The table lists the shear modulus, minimum direct gap and longitudinal speed of sound of 9 crystals that contain nitrogen, calculated with LDA in VASP 6.6.1.

```json
[
  {"crystal": "Ba2NCl", "structure": "R-3m", "shear modulus (GPa)": 22, "minimum direct gap (eV)": 0.7, "longitudinal speed of sound (km/s)": 3.9},
  {"crystal": "ZnSiN2", "structure": "P3m1", "shear modulus (GPa)": 100, "minimum direct gap (eV)": 0.9, "longitudinal speed of sound (km/s)": 8.2},
  {"crystal": "Li2TaNbN4", "structure": "C2/m", "shear modulus (GPa)": 107, "minimum direct gap (eV)": 1.0, "longitudinal speed of sound (km/s)": 6.5},
  {"crystal": "BeGeN2", "structure": "I-42d", "shear modulus (GPa)": 148, "minimum direct gap (eV)": 3.1, "longitudinal speed of sound (km/s)": 9.1},
  {"crystal": "BePbN2", "structure": "I-42d", "shear modulus (GPa)": 82, "minimum direct gap (eV)": 0.2, "longitudinal speed of sound (km/s)": 5.5},
  {"crystal": "ScAlN2", "structure": "P4/mmm", "shear modulus (GPa)": 187, "minimum direct gap (eV)": 0.5, "longitudinal speed of sound (km/s)": 10.7},
  {"crystal": "ScGaN2", "structure": "P3m1", "shear modulus (GPa)": 60, "minimum direct gap (eV)": 2.4, "longitudinal speed of sound (km/s)": 7.2},
  {"crystal": "YScAlN3", "structure": "P3m1", "shear modulus (GPa)": 131, "minimum direct gap (eV)": 1.3, "longitudinal speed of sound (km/s)": 8.7},
  {"crystal": "GaInN2", "structure": "Pmn2_1", "shear modulus (GPa)": 79, "minimum direct gap (eV)": 0.6, "longitudinal speed of sound (km/s)": 6.3}
]
```

Crystals with a higher shear modulus tend to have a higher longitudinal speed of sound. Counter to this, BePbN2 combines a higher shear modulus than ScGaN2 (82 GPa against 60 GPa) with a lower longitudinal speed of sound (5.5 km/s against 7.2 km/s). Within the table, the 3 crystals that contain scandium show a mean longitudinal speed of sound of 8.9 km/s, compared with 6.6 km/s for those that do not. The longitudinal speed of sound is highest for ScAlN2 and lowest for Ba2NCl, at 10.7 km/s and 3.9 km/s respectively.